**Computed outward shift of the neighbours, maximum shift of a host atom and defect formation energy for a set of point defects in crystals that contain tellurium**

This entry collects the outward shift of the neighbours, maximum shift of a host atom and defect formation energy of 14 point defects in crystals that contain tellurium. The values are results of MACE-MPA-0 calculations performed with MACE 0.3.16.

```
crystal       crystal structure                                                                   defect  mean outward shift of neighbours (Å)  max. shift of a host atom (Å)  defect formation energy (eV)
Sb2Te3                     Immm                               Sb vacancy (site 2 of 2), cell of 29 atoms                                 0.076                           0.16                        -0.454
SnTe                       R-3m  Sn vacancy, +0.75% biaxial strain in the (0001) plane, cell of 31 atoms                                 0.011                           0.05                        -0.018
AsPTe3                        –                                Te-on-P antisite, sheet, cell of 30 atoms                                 0.212                           0.35                         0.053
Cu3SbTe4                  I-42m                                      Cu-on-Sb antisite, cell of 40 atoms                                -0.261                           0.26                         0.434
Ge7Te6Se                     R3                        Ge-on-Te antisite (site 1 of 2), cell of 28 atoms                                -0.227                           0.33                         1.196
Sn4Pb2Te3Se3               P2/m              Te-on-Pb antisite (next to 2 Se and 4 Te), cell of 24 atoms                                -0.015                           0.29                         1.390
CdPbTe2                    R-3m                                             Pb vacancy, cell of 27 atoms                                 0.090                           0.15                         1.450
Bi2Sb2Te5Se                   –                        Te vacancy (site 3 of 5), sheet, cell of 19 atoms                                -0.089                           0.25                         1.481
Pt3Te5Se                     R3                        Pt-on-Te antisite (site 1 of 3), cell of 36 atoms                                -0.118                           0.41                         1.571
In4Te3O3                     Cm                               In vacancy (site 3 of 4), cell of 29 atoms                                 0.097                           1.00                         1.574
LiInTe2                   I-42d                                             Te vacancy, cell of 31 atoms                                -0.138                           0.76                         1.966
MgTe                   wurtzite  Mg vacancy, −0.75% biaxial strain in the (0001) plane, cell of 35 atoms                                -0.136                           0.15                         2.166
Zn4HgTe5                    R3m                        Hg-on-Te antisite (site 1 of 5), cell of 30 atoms                                 0.123                           0.13                         2.315
LaSbTe                   P4/nmm                                             Te vacancy, cell of 23 atoms                                 0.105                           0.15                         2.552
```

Of the crystals in the table, the Te vacancy in LaSbTe has the highest defect formation energy, at 2.552 eV, and the Sb vacancy in Sb2Te3 the lowest, at -0.454 eV. No clear relation between the outward shift of the neighbours and the defect formation energy can be discerned in this table.